# Calculated minimum direct gap and electron affinity of films with (010) faces that contain oxygen

Below are calculated minimum direct gap and electron affinity for 13 films with (010) faces that contain oxygen. The values come from PBE calculations run in CP2K. Before these calculations, all structures were relaxed with PBEsol.

| crystal | crystal structure | film | minimum direct gap (eV) | electron affinity (eV) |
|---|---|---|---|---|
| Ag2O3(010) | Fdd2 | 9.6 Å | 0.330 | 6.673 |
| GeSnO4(010) | Cmmm | 6.6 Å | 1.263 | 6.614 |
| Au2O3(010) | Fdd2 | 12.8 Å | 0.291 | 6.315 |
| Cd2SnO4(010) | Pbam | 10.0 Å | 0.692 | 5.228 |
| GaBSO2(010) | Ima2 | 18.0 Å | 1.196 | 5.000 |
| V2CdO6(010) | C2/m | 7.1 Å | 2.341 | 4.707 |
| Ta2O5(010) | Pmmn | 13.0 Å | 2.080 | 4.601 |
| SiO2(010) | Pna2_1 | 7.1 Å | 4.313 | 3.780 |
| HfTiO4(010) | P2_12_12 | 5.1 Å | 3.016 | 3.700 |
| ZrHfO4(010) | P2_1/m | 3.4 Å | 4.364 | 3.049 |
| KY2AgO4(010) | C2/m | 8.6 Å | 2.576 | 1.794 |
| LiYO2(010) | P2_1/c | 15.2 Å | 3.084 | 1.482 |
| LaYO3(010) | C2/m | 7.6 Å | 2.836 | 1.297 |

ZrHfO4(010) marks the upper end of the minimum direct gap range with 4.364 eV, and Au2O3(010) the lower end with 0.291 eV. A larger minimum direct gap mostly goes with a smaller electron affinity. SiO2(010) and KY2AgO4(010) do not follow this: SiO2(010) has the larger minimum direct gap (4.313 eV against 2.576 eV), but its electron affinity is larger (3.780 eV against 1.794 eV).